### Calculated mean nearest-neighbour distances of crystals of space group P4/nmm that contain tin

Calculations with r2SCAN, carried out in VASP 6.6.1, gave the mean nearest-neighbour distances of 15 crystals of space group P4/nmm that contain tin shown in the table. Unlike the other columns, the mean atomic mass was derived from the chemical formula rather than from the calculations.

```
crystal   mean atomic mass (u)  mean nearest-neighbour distance (Å)
MgSnO2                    43.8                               2.0482
LiSnP                     52.2                               2.4697
SnClF                     57.7                               2.6637
Al6AuSn                   59.7                               2.8444
LiMgPdSn                  64.1                               2.7667
SrSnP                     79.1                               2.6603
CaCu2Sn2                  80.9                               2.7342
SrMnSn                    87.1                               3.0390
Sn2SeS                    87.1                               2.6594
NiAg2Sn                   98.3                               2.7124
LaCu2Sn2                 100.7                               2.7559
Sn2TeSe                  111.0                               2.9967
SnPbTeSe                 133.1                               3.0253
SnPbTe2                  145.3                               3.1878
BaAu2Sn2                 153.7                               2.9539
```

The largest mean nearest-neighbour distance in the set belonged to SnPbTe2, at 3.1878 Å, while MgSnO2 had the smallest mean nearest-neighbour distance, at 2.0482 Å. The mean nearest-neighbour distance tended to be larger where the mean atomic mass was higher, with some exceptions. Compared with Al6AuSn, Sn2SeS had a higher mean atomic mass (87.1 u against 59.7 u) but a smaller mean nearest-neighbour distance (2.6594 Å against 2.8444 Å), contrary to the trend.